Densities of states near the Fermi level of crystals that contain tungsten

The densities of states near the Fermi level given below for 11 crystals that contain tungsten come from calculations with SCAN in VASP 6.6.1. The crystal structures had been relaxed beforehand with PBEsol. The column of mean atomic masses is derived from the formulas, not from the calculations.

```
crystal   structure  DOS within 0.2 eV of the Fermi level (states/eV per atom)  mean atomic mass (u)
Nb2WCN2       P-6m2                                                      0.243                 68.28
Ba2ReWO6      Fm-3m                                                      0.349                 74.07
WMoN2      P6_3/mmc                                                      0.326                 76.95
WP2            C2/m                                                      0.232                 81.93
NbW2CN2       P-6m2                                                      0.280                 83.44
WN         P6_3/mmc                                                      0.284                 98.92
AlGaW4C2      P-6m2                                                      0.519                107.01
WMo5           P2/m                                                      0.495                110.60
MnW       CsCl type                                                      1.012                119.39
WAs          I4_1md                                                      0.577                129.38
AgW            Cmmm                                                      0.626                145.86
```

Of all the crystals listed, MnW has the highest density of states near the Fermi level (1.012 states/eV per atom) and WP2 the lowest (0.232 states/eV per atom). The mean atomic mass tends to follow the density of states near the Fermi level, being higher for most crystals whose density of states near the Fermi level is higher. A counterexample is Ba2ReWO6, whose density of states near the Fermi level (0.349 states/eV per atom) is higher than that of NbW2CN2 (0.280 states/eV per atom) but whose mean atomic mass (74.07 u) is lower than the value for NbW2CN2 (83.44 u). For the 4 crystals that contain nitrogen, the mean density of states near the Fermi level comes to 0.283 states/eV per atom, and for the rest it comes to 0.544 states/eV per atom.